For 12 crystals of three elements, the elastic constant C12, density of states near the Fermi level, Debye temperature and band gap were calculated with PBEsol, using Quantum ESPRESSO. The values are given in the table below.

| crystal | C12 (GPa) | DOS within 0.2 eV of the Fermi level (states/eV per atom) | elastic Debye temperature (K) | band gap (eV) |
|---|---|---|---|---|
| ZrVC2 (R3m) | 145 | 0.6 | 431.2 | 0.00 |
| In3BSb4 (P-43m) | 41 | 0.1 | 217.1 | 0.00 |
| Al4PN3 (P3m1) | 94 | 0.1 | 715.0 | 0.00 |
| Mg3GaC (Pm-3m) | 33 | 0.3 | 499.9 | 0.00 |
| La3AlP (Pm-3m) | 9 | 0.7 | 253.2 | 0.00 |
| ZrHfC2 (P4/mmm) | 150 | 0.1 | 610.5 | 0.00 |
| PdPtGe (I-4m2) | 180 | 0.3 | 249.8 | 0.00 |
| BaMg2Si2 (I4/mmm) | 22 | 0.3 | 395.4 | 0.00 |
| TaNbMo2 (P4/mmm) | 158 | 0.6 | 367.3 | 0.00 |
| Hf2CN (P4/mmm) | 173 | 0.2 | 566.6 | 0.00 |
| Al4PN3 (R3m) | 76 | 0.1 | 683.0 | 0.00 |
| CuAuSn (I4/mmm) | 80 | 0.3 | 218.8 | 0.00 |

The highest elastic constant C12 in the table is found for PdPtGe (180 GPa), the lowest for La3AlP (9 GPa). No clear relation between the Debye temperature and the elastic constant C12 is seen in this table. For La3AlP and PdPtGe, the Debye temperature is almost equal (253.2 K and 249.8 K), while the elastic constant C12 is clearly not (9 GPa and 180 GPa).